# Crystals of space group P4mm: Young's modulus, Poisson's ratio, elastic constant C33 and mean nearest-neighbour distance

Calculated Young's modulus, Poisson's ratio, elastic constant C33 and mean nearest-neighbour distance for 15 crystals of space group P4mm. Method: PET-OMat-S. Code: UPET.

| crystal | Young's modulus (GPa) | Poisson's ratio | C33 (GPa) | mean nearest-neighbour distance (Å) |
|---|---|---|---|---|
| CsLu2AsC | 37.35 | 0.286 | 37.2 | 2.676 |
| KTaSO2 | 97.39 | 0.253 | 59.5 | 2.210 |
| GaCoAgAu | 78.16 | 0.385 | 127.7 | 2.607 |
| TiTaAlRu | 170.33 | 0.317 | 159.7 | 2.700 |
| HfAlCu2 | 123.27 | 0.334 | 166.2 | 2.606 |
| Ba2ZrTiO6 | 207.62 | 0.237 | 182.0 | 2.197 |
| CoNi2RuSi8 | 123.69 | 0.364 | 196.8 | 2.341 |
| MnNi4Pd2Pt | 194.14 | 0.304 | 215.5 | 2.560 |
| Hf2TaWN2 | 214.34 | 0.317 | 219.6 | 2.248 |
| Co3Pd3Pt2 | 197.99 | 0.307 | 241.3 | 2.596 |
| TiVMnCo | 205.91 | 0.315 | 291.5 | 2.507 |
| TiGaNiRu | 202.95 | 0.308 | 301.5 | 2.582 |
| FeNiPtMo | 261.60 | 0.302 | 308.7 | 2.599 |
| HfWMo2N2 | 350.71 | 0.288 | 479.6 | 2.175 |
| Hf2TaNbCN3 | 361.69 | 0.275 | 573.1 | 2.190 |

Crystals with a higher Young's modulus mostly have a higher elastic constant C33 too. Not without exceptions. Ba2ZrTiO6 is an exception with respect to Co3Pd3Pt2. Its Young's modulus is higher (207.62 GPa against 197.99 GPa), but its elastic constant C33 is lower (182.0 GPa against 241.3 GPa).

A further exception is Hf2TaWN2 versus TiGaNiRu. Hf2TaWN2 has Young's modulus 214.34 GPa and elastic constant C33 219.6 GPa. TiGaNiRu has Young's modulus 202.95 GPa and elastic constant C33 301.5 GPa. The higher Young's modulus goes with the lower elastic constant C33 here too. Young's modulus runs from 37.35 GPa for CsLu2AsC up to 361.69 GPa for Hf2TaNbCN3. Split the table. The 3 crystals that contain nitrogen have a mean Young's modulus of 308.91 GPa. The remaining ones have 158.37 GPa. Whether each of these crystals can be made is open. These calculations don't answer it, and some crystals exist only on paper.